Distance to the site's neighbours, density of states near the Fermi level and change in volume per atom of point defects in crystals that contain nitrogen

The distance to the site's neighbours, density of states near the Fermi level and change in volume per atom given below for 10 point defects in crystals that contain nitrogen were obtained from r2SCAN calculations performed with GPAW.

| crystal | crystal structure | defect | mean distance to neighbours (Å) | DOS within 0.4 eV of the Fermi level (states/eV per atom) | change in volume (%) |
|---|---|---|---|---|---|
| Al3PN2 | P3m1 | 25% C | 1.94 | 0.117 | 0.9 |
| ZrHf5N6 | P2/m | 16.7% C | 2.26 | 0.269 | 1.3 |
| ZrTiCN | R3m | 25% Sn | 2.26 | 0.305 | 3.3 |
| Ti3CN2 | P-3m1 | 25% B | 2.22 | 0.332 | 3.1 |
| TaMo3N4 | P-6m2 | 25% C | 2.20 | 0.337 | 1.4 |
| TaNbIn2N4 | P-6m2 | 25% C | 2.25 | 0.352 | 2.4 |
| Ta4CN2 | I4/mmm | 25% O | 2.27 | 0.362 | 0.4 |
| Ti3Mo5N8 | Pmm2 | 12.5% H | 2.20 | 0.375 | 0.0 |
| ZrMoN2 | P-6m2 | 25% Hf | 2.30 | 0.459 | -0.3 |
| Ti2NbVN4 | Pmmm | 25% H | 2.14 | 0.529 | -1.9 |

- The density of states near the Fermi level ranges from 0.117 states/eV per atom for Al3PN2 with 25% C to 0.529 states/eV per atom for Ti2NbVN4 with 25% H.
- Crystals with a larger change in volume per atom generally have a lower density of states near the Fermi level, although the trend is not without exceptions.
- Ti3CN2 with 25% B and Al3PN2 with 25% C depart from this trend: Ti3CN2 with 25% B has the larger change in volume per atom (3.1 % against 0.9 %), yet its density of states near the Fermi level is higher (0.332 states/eV per atom against 0.117 states/eV per atom).